This exercise uses 7 point defects in crystals that contain platinum. Their change in volume per atom, density of states near the Fermi level and distance to the site's neighbours come from calculations with SG4 in VASP.

| crystal | crystal structure | defect | change in volume (%) | DOS within 0.4 eV of the Fermi level (states/eV per atom) | mean distance to neighbours (Å) |
|---|---|---|---|---|---|
| Ti2PdPt9 | P4/mmm | Cu-doped, cell of 24 atoms | -0.772 | 0.710 | 2.7075 |
| CuPt | R-3m | Au-doped, cell of 32 atoms | 0.472 | 0.499 | 2.6892 |
| Cu3Pt | Cu3Au type | Ag-doped, cell of 32 atoms | 0.365 | 0.413 | 2.6124 |
| V3Pt | Pm-3n | Mo-doped, cell of 32 atoms | 0.606 | 1.228 | 2.7869 |
| InPt7 | Fm-3m | Cd-doped, cell of 64 atoms | -0.081 | 1.142 | 2.7958 |
| Pt2Si | P-62m | 5.56% Ni | -0.905 | 0.217 | 2.7096 |
| In2Pt | antifluorite | 12.5% Sn | 3.129 | 0.366 | 2.9600 |

The density of states near the Fermi level ranges from 0.217 states/eV per atom for Pt2Si with 5.56% Ni to 1.228 states/eV per atom for Mo-doped V3Pt. Sort the crystals by change in volume per atom. The density of states near the Fermi level then rises and falls without a clear trend.